Calculated mean nearest-neighbour distance and surface energy of films that contain nickel

The table below gives calculated values of the mean nearest-neighbour distance and surface energy for 17 films that contain nickel. All calculations used PBE as implemented in Quantum ESPRESSO.

| crystal | crystal structure | film | mean nearest-neighbour distance (Å) | surface energy (J/m²) |
|---|---|---|---|---|
| In4NiAg(100) | I422 | 6.8 Å | 2.6645 | 0.470 |
| Zr2HfAl3Ni3(010) | Amm2 | 17.8 Å | 2.5629 | 2.103 |
| Ni2CuIr(110) | Pmmm | 8.5 Å | 2.5441 | 1.871 |
| Ni4ReMo(100) | C2/m | 7.6 Å | 2.5117 | 2.467 |
| BaCoNiAs2(100) | I-4m2 | 8.1 Å | 2.5074 | 0.653 |
| Al5Ni3Cu2(110) | P4/mmm | 4.1 Å | 2.4798 | 1.356 |
| SrNi2Ge2(100) | I4/mmm | 4.2 Å | 2.4559 | 0.949 |
| NiPdGe(100) | P4/nmm | 3.6 Å | 2.4461 | 1.397 |
| NiPdTeSe(11-20) | P3m1 | 4.0 Å | 2.4343 | 0.282 |
| CoNiPd(11-20) | P3m1 | 6.6 Å | 2.4302 | 1.768 |
| NiPdGe2(100) | Pmn2_1 | 5.3 Å | 2.3861 | 1.101 |
| NiAs(11-20) | NiAs type | 9.1 Å | 2.3681 | 0.890 |
| NiSi2(111) | fluorite | 15.7 Å | 2.3401 | 1.011 |
| CoNiSi4(101) | P4/mmm | 6.2 Å | 2.2947 | 1.247 |
| TiNiSi(110) | half-Heusler | 3.9 Å | 2.2830 | 2.196 |
| Ni2SiGe(010) | P2_1/m | 6.8 Å | 2.2828 | 1.578 |
| NiB(001) | Cmcm | 6.0 Å | 1.9290 | 2.502 |

No clear relation between mean nearest-neighbour distance and surface energy is apparent in this table. For CoNiSi4(101) and TiNiSi(110), the mean nearest-neighbour distance is nearly identical (2.2947 Å, 2.2830 Å), while the surface energy differs clearly (1.247 J/m², 2.196 J/m²).